Calculated maximum atomic spin moment and gap between filled and empty levels for point defects in crystals that contain lithium

This data set contains 12 point defects in crystals that contain lithium. For each, VASP with HSE06 provides the calculated maximum atomic spin moment and gap between filled and empty levels. We take the crystal structures from relaxations carried out with r2SCAN.

```json
[
  {"crystal": "LiCrO2", "crystal structure": "R-3m", "defect": "N-doped, cell of 28 atoms", "max. spin moment of an atom (μB)": 2.873, "gap between filled and empty levels (eV)": 2.2},
  {"crystal": "Li3SbS3", "crystal structure": "R-3", "defect": "Si-doped, cell of 28 atoms", "max. spin moment of an atom (μB)": 0.263, "gap between filled and empty levels (eV)": 1.8},
  {"crystal": "LiBiO3", "crystal structure": "R-3", "defect": "Bi vacancy, cell of 39 atoms", "max. spin moment of an atom (μB)": 0.721, "gap between filled and empty levels (eV)": 1.2},
  {"crystal": "Li2In2SeS3", "crystal structure": "C2", "defect": "16.7% P", "max. spin moment of an atom (μB)": 0.362, "gap between filled and empty levels (eV)": 1.1},
  {"crystal": "LiTaO3", "crystal structure": "R3c", "defect": "Nb-doped, cell of 40 atoms", "max. spin moment of an atom (μB)": 1.156, "gap between filled and empty levels (eV)": 1.1},
  {"crystal": "LiNbO2", "crystal structure": "P6_3/mmc", "defect": "25% Ti", "max. spin moment of an atom (μB)": 0.852, "gap between filled and empty levels (eV)": 1.0},
  {"crystal": "LiNbO3", "crystal structure": "R3c", "defect": "25% Te", "max. spin moment of an atom (μB)": 0.262, "gap between filled and empty levels (eV)": 0.5},
  {"crystal": "Li2ZrTeO6", "crystal structure": "R3", "defect": "Nb-doped, cell of 40 atoms", "max. spin moment of an atom (μB)": 0.257, "gap between filled and empty levels (eV)": 0.5},
  {"crystal": "LiC", "crystal structure": "Immm", "defect": "P-doped, cell of 32 atoms", "max. spin moment of an atom (μB)": 0.216, "gap between filled and empty levels (eV)": 0.4},
  {"crystal": "LiIO3", "crystal structure": "P6_3", "defect": "I vacancy, cell of 29 atoms", "max. spin moment of an atom (μB)": 0.094, "gap between filled and empty levels (eV)": 0.0},
  {"crystal": "Li2O", "crystal structure": "antifluorite", "defect": "H-doped, cell of 48 atoms", "max. spin moment of an atom (μB)": 0.011, "gap between filled and empty levels (eV)": 0.0},
  {"crystal": "LiHF2", "crystal structure": "R-3m", "defect": "S-doped, cell of 32 atoms", "max. spin moment of an atom (μB)": 0.562, "gap between filled and empty levels (eV)": 0.0}
]
```

The maximum atomic spin moment hardly separates Si-doped Li3SbS3 (0.263 μB) from LiNbO3 with 25% Te (0.262 μB), yet their gaps between filled and empty levels differ clearly, at 1.8 eV and 0.5 eV. In most cases, a crystal whose maximum atomic spin moment is larger also has a larger gap between filled and empty levels. LiNbO2 with 25% Ti and Si-doped Li3SbS3 run against this tendency: LiNbO2 with 25% Ti has the larger maximum atomic spin moment (0.852 μB against 0.263 μB), yet its gap between filled and empty levels is smaller (1.0 eV against 1.8 eV).